Calculated substitution energy and density of states near the Fermi level for germanium-doped crystals

Substitution energy and density of states near the Fermi level of 17 germanium-doped crystals, from r2SCAN calculations in GPAW 26.7.0.

```
crystal      crystal structure                      defect  substitution energy (eV)  DOS within 0.4 eV of the Fermi level (states/eV per atom)
WSi2                    I4/mmm  Ge-doped, cell of 27 atoms                      5.67                                                      0.213
Hf2TiCN2                  P3m1  Ge-doped, cell of 24 atoms                      3.98                                                      0.286
HfC                  rock salt  Ge-doped, cell of 32 atoms                      3.45                                                      0.132
AlCuPt2                 P4/mmm  Ge-doped, cell of 32 atoms                      1.75                                                      0.200
TiTaAl12Mo2             I4/mmm  Ge-doped, cell of 32 atoms                      1.22                                                      0.343
Ga2InBi2Sb                P3m1  Ge-doped, cell of 24 atoms                      0.85                                                      0.133
NbAl3                   I4/mmm  Ge-doped, cell of 36 atoms                      0.70                                                      0.153
Al4NiCu                   P3m1  Ge-doped, cell of 24 atoms                      0.67                                                      0.351
Al3Ni                     Pmmm  Ge-doped, cell of 32 atoms                      0.60                                                      0.363
Al3Cu2                  I4/mmm  Ge-doped, cell of 25 atoms                      0.57                                                      0.307
GaInTe2                   R-3m  Ge-doped, cell of 28 atoms                      0.53                                                      0.398
Ti2GaAs3                 P-6m2  Ge-doped, cell of 24 atoms                      0.49                                                      0.535
MnAl12                    Im-3  Ge-doped, cell of 26 atoms                      0.48                                                      0.277
V3Si                     Pm-3n  Ge-doped, cell of 32 atoms                      0.44                                                      1.179
HfVSi                   P4/nmm  Ge-doped, cell of 24 atoms                      0.26                                                      0.442
MgCuSi                   P-62m  Ge-doped, cell of 27 atoms                     -0.05                                                      0.374
CaAl2              cubic Laves  Ge-doped, cell of 24 atoms                     -0.22                                                      0.441
```

- On the whole, the higher the density of states near the Fermi level, the lower the substitution energy.
- Ge-doped Hf2TiCN2 and Ge-doped Ga2InBi2Sb go against this. Ge-doped Hf2TiCN2 has the higher density of states near the Fermi level (0.286 states/eV per atom against 0.133 states/eV per atom) but a higher substitution energy (3.98 eV against 0.85 eV).
- For Ge-doped HfC and Ge-doped Ga2InBi2Sb, density of states near the Fermi level is nearly equal at 0.132 states/eV per atom and 0.133 states/eV per atom, yet substitution energy is 3.45 eV and 0.85 eV.
- Mean substitution energy: 2.56 eV for the 3 crystals that contain hafnium, 0.98 eV for the rest.
- Substitution energy is highest for Ge-doped WSi2 (5.67 eV) and lowest for Ge-doped CaAl2 (-0.22 eV).

Neutral defects only, with energies taken relative to the pure elements as the source and sink of atoms.